For 10 crystals that contain silver, the band gap and density were calculated with PBEsol, using the unnamed code, and are given below.

| crystal | band gap (eV) | density (g/cm³) |
|---|---|---|
| AgI2 (P-4m2) | 0.00 | 5.88 |
| ScAg (CsCl type) | 0.00 | 6.55 |
| La4AgAu3Sb8 (P-42m) | 0.00 | 9.13 |
| GaAg (CsCl type) | 0.00 | 8.73 |
| CrAgS2 (R3m) | 0.49 | 5.33 |
| AgPbSeF (P4/nmm) | 1.19 | 8.77 |
| AgI (zinc blende) | 1.20 | 5.81 |
| AgI (wurtzite) | 1.23 | 5.81 |
| Na2AgSbF6 (I4/m) | 1.85 | 3.88 |
| Rb2ScAgCl6 (Fm-3m) | 3.11 | 3.32 |

Crystals with a higher density mostly had a smaller band gap. One counterexample was AgPbSeF, whose density of 8.77 g/cm³ was higher than that of AgI2, at 5.88 g/cm³. Its band gap, 1.19 eV, was nevertheless larger than the 0.00 eV found for AgI2.